Calculated minimum direct gap and effective electron mass of crystals of four elements

This table lists the minimum direct gap and effective electron mass of 20 crystals of four elements, calculated with PBE in GPAW. The mean atomic mass is taken from the formula rather than from the calculations.

\begin{tabular}{lrrrr}
\hline
crystal & structure & minimum direct gap (eV) & electron mass (mₑ) & mean atomic mass (u) \\
\hline
Zn6Te3SeS2 & P31m & 0.3 & 0.11 & 76.5 \\
Zn3Cd5SeS7 & P3m1 & 0.7 & 0.12 & 66.3 \\
AlGaInN3 & P3m1 & 0.7 & 0.12 & 42.3 \\
ZnAg2SiSe4 & I-4 & 0.8 & 0.10 & 78.1 \\
Cu2BiSbS4 & P2\_1/m & 0.8 & 0.49 & 73.3 \\
MgZn2CdTe4 & P3m1 & 0.8 & 0.09 & 97.2 \\
Zn3CdSe2S2 & Cmm2 & 1.2 & 0.12 & 66.3 \\
Li2P2Te3S3 & Cm & 1.3 & 0.72 & 55.5 \\
K2SnPbCl6 & P4/mmm & 1.3 & 0.24 & 61.7 \\
SiGe2SnO8 & P2/m & 1.4 & 0.24 & 35.0 \\
CaAl4PbTe8 & P422 & 1.5 & 0.25 & 98.3 \\
BaZrAg2Te4 & Cmm2 & 1.5 & 0.51 & 119.3 \\
VBi2AsO8 & I-4 & 2.4 & 2.31 & 56.0 \\
ZrSnPb2O6 & Fm-3m & 2.5 & 0.29 & 72.0 \\
ZnCdSi2O6 & R3 & 2.9 & 0.32 & 33.0 \\
MgZrTa2O8 & Cm & 3.3 & 1.44 & 50.5 \\
Ba3Zr2HfO9 & P-3m1 & 3.5 & 0.50 & 61.1 \\
RbCaIBr2 & Pmma & 3.5 & 0.35 & 82.5 \\
Sc2AlGaO6 & R3 & 4.5 & 0.61 & 28.3 \\
LaY2ScO6 & R3 & 4.5 & 0.92 & 45.8 \\
\hline
\end{tabular}

- The minimum direct gap and the effective electron mass mostly move together, so a larger minimum direct gap usually means a larger effective electron mass.
- Not every pair fits. The minimum direct gap of ZnCdSi2O6 is larger than that of Li2P2Te3S3 (2.9 eV against 1.3 eV), and still the effective electron mass of ZnCdSi2O6 is smaller (0.32 mₑ against 0.72 mₑ).
- For the 8 crystals that contain oxygen, the mean minimum direct gap comes to 3.1 eV. The remaining crystals average 1.2 eV.

These calculations don't settle whether all of the crystals can be made, and some have so far appeared only on paper.